Fermi velocity and density of states near the Fermi level calculated for crystals that contain oxygen

The following table reports calculated Fermi velocity and density of states near the Fermi level for 7 crystals that contain oxygen, obtained with SCAN in VASP. The geometries underlying these results were relaxed with PBE in a preceding step. The mean atomic mass is determined by the composition and is therefore not an outcome of the calculations.

| crystal | structure | mean Fermi velocity (×10⁵ m/s) | DOS within 0.2 eV of the Fermi level (states/eV per atom) | mean atomic mass (u) |
|---|---|---|---|---|
| TeSeO2 | P4/mmm | 3.828 | 0.75 | 59.6 |
| LiNiO2 | R-3m | 1.859 | 0.51 | 24.4 |
| Cu2SO | R-3m | 4.786 | 0.52 | 43.8 |
| MgFeO2 | R-3m | 2.000 | 0.43 | 28.0 |
| ZrHClO | Pmm2 | 2.269 | 0.50 | 35.9 |
| Co2SO | R-3m | 1.670 | 0.33 | 41.5 |
| MoSeO2 | P4/mmm | 4.786 | 0.15 | 51.7 |

In general, the mean atomic mass increases with the Fermi velocity, so that a higher Fermi velocity mostly goes along with a higher mean atomic mass. For MgFeO2 and Co2SO the trend is reversed: MgFeO2 has the higher Fermi velocity of the two (2.000 ×10⁵ m/s against 1.670 ×10⁵ m/s), while its mean atomic mass is lower (28.0 u against 41.5 u).